### Calculated band gaps of crystals that contain arsenic

Calculations with HSE06 in VASP provided the band gaps for the 7 crystals that contain arsenic in the following table. Structural relaxation preceded the calculations and was done with PBE. No calculation is needed for the mean atomic mass, which is determined by the formula.

```
crystal	band gap (eV)	mean atomic mass (u)
Al2In3Sb3As2 (R3m)	0.00	91
GaSb7As4P4 (Pmm2)	0.00	84
In3AsP2 (C222_1)	0.89	80
Ga3SbAsP (Cm)	0.93	73
La2Be3As2P2 (Amm2)	0.00	57
BaCaLuAsO6 (F-43m)	4.82	52
Al5As2P3 (I-4m2)	2.16	38
```

A mean band gap of 0.31 eV holds for the 3 crystals that contain antimony, against 1.97 eV for all others. Where the mean atomic mass is higher, the band gap is in most cases smaller. One case against the tendency: In3AsP2, with a higher mean atomic mass than La2Be3As2P2 (80 u against 57 u), has a band gap of 0.89 eV, which is larger than the 0.00 eV of La2Be3As2P2.